# Calculated density and volume per atom for crystals of space group Cm

The table below lists the density and volume per atom of 8 crystals of space group Cm, which I calculated with SevenNet-0 in SevenNet. Unlike the other columns, the mean atomic mass follows directly from the formula.

| crystal | density (g/cm³) | volume per atom (Å³) | mean atomic mass (u) |
|---|---|---|---|
| TaNb5N6 | 9.122 | 11.1 | 60.8 |
| Hg2Pb2Te3Se | 7.407 | 35.8 | 159.7 |
| Lu2HfSiO7 | 7.112 | 14.2 | 60.8 |
| SiGe11 | 4.899 | 23.4 | 68.9 |
| Sc2AlGaN4 | 4.840 | 10.4 | 30.3 |
| Al5InN6 | 4.034 | 11.5 | 27.8 |
| Mg3HgS4 | 3.464 | 24.1 | 50.2 |
| K4P3Br3 | 2.029 | 40.0 | 48.9 |

Sorting by mean atomic mass roughly sorts by density too, since higher mean atomic masses tend to come with higher densities. I note Mg3HgS4 against Sc2AlGaN4 as an exception: the mean atomic mass is 50.2 u vs. 30.3 u, so the mean atomic mass of Mg3HgS4 is higher, while its density, 3.464 g/cm³, is lower than the 4.840 g/cm³ I get for Sc2AlGaN4. Although the atoms of Mg3HgS4 are heavier than those of Sc2AlGaN4, Mg3HgS4 is less dense. The reason is the volume per atom: 24.1 Å³ for Mg3HgS4 against 10.4 Å³ for Sc2AlGaN4. Density is mean atomic mass divided by that volume. K4P3Br3 and Al5InN6 also go against the trend: K4P3Br3 has the higher mean atomic mass (48.9 u against 27.8 u), yet its density is lower, 2.029 g/cm³ against 4.034 g/cm³ for Al5InN6. The larger volume per atom of K4P3Br3, 40.0 Å³ against 11.5 Å³ for Al5InN6, makes it the less dense crystal, even with its heavier atoms. Density is mean atomic mass over volume per atom, so nothing else is needed to explain this. Of all entries, TaNb5N6 comes out with the highest density (9.122 g/cm³). The lowest density is that of K4P3Br3, at 2.029 g/cm³.